Results for crystals that contain nickel: densities of states near the Fermi level

Listed below are 9 crystals that contain nickel together with their densities of states near the Fermi level. These values were obtained from PBEsol calculations in VASP. The calculations were performed on structures that had been relaxed beforehand with PBE. The mean atomic mass is included for reference. It is determined by the formula, not by the calculations.

| crystal | mean atomic mass (u) | DOS within 0.2 eV of the Fermi level (states/eV per atom) |
|---|---|---|
| MnAl3Ni4 (Im-3m) | 46.33 | 0.57 |
| Al2NiRu (Pmn2_1) | 53.43 | 0.60 |
| Fe2CoNi (Cmcm) | 57.33 | 0.90 |
| Ni3PtSi4 (Pm) | 60.44 | 0.30 |
| Ni3PdSi2Ge2 (Pm) | 60.49 | 0.34 |
| Ni3PtSi2Ge2 (Amm2) | 71.57 | 0.31 |
| ZrHfNiP (P2_1/m) | 89.85 | 0.73 |
| LaNiHgSi (Cmmm) | 106.57 | 0.69 |
| NiBi2 (C2/m) | 158.88 | 0.48 |

The mean atomic mass and the density of states near the Fermi level of these crystals do not appear to be related in any clear way. Of the crystals in the table, Fe2CoNi has the highest density of states near the Fermi level, at 0.90 states/eV per atom, and Ni3PtSi4 has the lowest, at 0.30 states/eV per atom.